### Crystals of space group P3m1: maximum zone-centre phonon frequency without LO shift, shear modulus and elastic constant C13

The table below lists the maximum zone-centre phonon frequency without LO shift, shear modulus and elastic constant C13 of 12 crystals of space group P3m1. All values were calculated with PBEsol in VASP 6.6.1.

| crystal | max. phonon at Γ, no LO shift (cm⁻¹) | shear modulus (GPa) | C13 (GPa) |
|---|---|---|---|
| CsTiTlCl6 | 329 | 5.43 | 3.13 |
| Zn2AsI | 261 | 12.51 | 8.40 |
| Cd3HgTe2Se2 | 187 | 13.91 | 32.48 |
| Zn2Hg2TeS3 | 316 | 17.06 | 42.26 |
| Mg3Zn2CdSe6 | 324 | 17.47 | 36.25 |
| MgHgO2 | 569 | 18.39 | 84.26 |
| Be3Cd3Se5S | 594 | 23.41 | 41.27 |
| AlInAs2 | 342 | 31.20 | 33.29 |
| AlGa3P4 | 443 | 49.95 | 38.46 |
| Ga2BAs3 | 629 | 52.52 | 39.87 |
| WMoN2 | 745 | 77.31 | 251.97 |
| B3BiSbAs | 661 | 84.00 | 36.54 |

The maximum zone-centre phonon frequency without LO shift runs from 187 cm⁻¹ for Cd3HgTe2Se2 up to 745 cm⁻¹ for WMoN2. Crystals with a higher maximum zone-centre phonon frequency without LO shift mostly have a higher shear modulus as well.

The trend is not followed by CsTiTlCl6 and Cd3HgTe2Se2. The maximum zone-centre phonon frequency without LO shift of CsTiTlCl6 is higher (329 cm⁻¹, against 187 cm⁻¹ for Cd3HgTe2Se2), while the shear modulus of CsTiTlCl6, at 5.43 GPa, is lower than the 13.91 GPa of Cd3HgTe2Se2. The crystals that contain zinc, 3 in all, have a mean maximum zone-centre phonon frequency without LO shift of 300 cm⁻¹, while the other crystals have a mean of 500 cm⁻¹.

One caution: these calculations can't show whether every crystal here can be made. Some are only known on paper.